**Crystals of space group Pm: volume per atom and lattice parameter b**

The table below lists volume per atom and lattice parameter b for 9 crystals of space group Pm, all calculated at the PET-MAD-S 1.6+D3(BJ) level with UPET 0.3.1.

```
crystal	volume per atom (Å³)	b (Å)
Bi2Sb2Te5S	32.34	4.27
Ga8Te3Se3S2	25.91	3.84
GaIn3As3P	25.89	4.18
Ba5Sr3Zn4S12	25.12	4.14
GeSnSe3S	23.64	3.67
Mg3ZnSeS3	22.41	4.00
Al4AsP3	20.85	3.89
YAl3N4	12.05	3.26
Si8GeSnC10	10.96	3.14
```

Looking across the table, lattice parameter b and volume per atom tend to rise together, although the trend is not strict. For Ba5Sr3Zn4S12 and Ga8Te3Se3S2, things go the other way: Ba5Sr3Zn4S12 leads in lattice parameter b with 4.14 Å against 3.84 Å, but its volume per atom is smaller, at 25.12 Å³ compared with 25.91 Å³. For lattice parameter b, the range runs from 3.14 Å for Si8GeSnC10 up to 4.27 Å for Bi2Sb2Te5S.